We report band gap, ionisation energy and electron affinity of 8 films that contain calcium, all computed with HSE06 using VASP. The calculations use structures previously relaxed with r2SCAN.

| crystal | crystal structure | film | band gap (eV) | ionisation energy (eV) | electron affinity (eV) |
|---|---|---|---|---|---|
| CaSb2O6(11-20) | P-31m | 10.6 Å | 3.6 | 8.361 | 4.8 |
| CaC2(001) | I4/mmm | 9.5 Å | 3.1 | 7.008 | 3.9 |
| CaPdBN(100) | P4/nmm | 9.3 Å | 0.3 | 3.110 | 2.8 |
| CaZrNi2Sb2(11-20) | R3m | 4.3 Å | 1.0 | 3.794 | 2.8 |
| Ca2Ge(010) | Pnma | 9.6 Å | 0.4 | 2.961 | 2.6 |
| SrCaPCl(110) | P4/mmm | 12.1 Å | 1.5 | 3.771 | 2.3 |
| SrCaSb(100) | I4/mmm | 4.8 Å | 0.5 | 2.526 | 2.0 |
| CaWO4(101) | I4_1/a | 9.5 Å | 5.8 | 7.123 | 1.3 |

Where the ionisation energy is higher, the band gap is usually larger too. One departure: CaPdBN(100) exceeds SrCaSb(100) in ionisation energy (3.110 eV against 2.526 eV), while its band gap of 0.3 eV is smaller than the 0.5 eV of SrCaSb(100). Extremes of band gap: CaWO4(101) at 5.8 eV and CaPdBN(100) at 0.3 eV. Despite similar ionisation energies, 7.008 eV and 7.123 eV, the band gap of CaC2(001) (3.1 eV) differs clearly from that of CaWO4(101) (5.8 eV).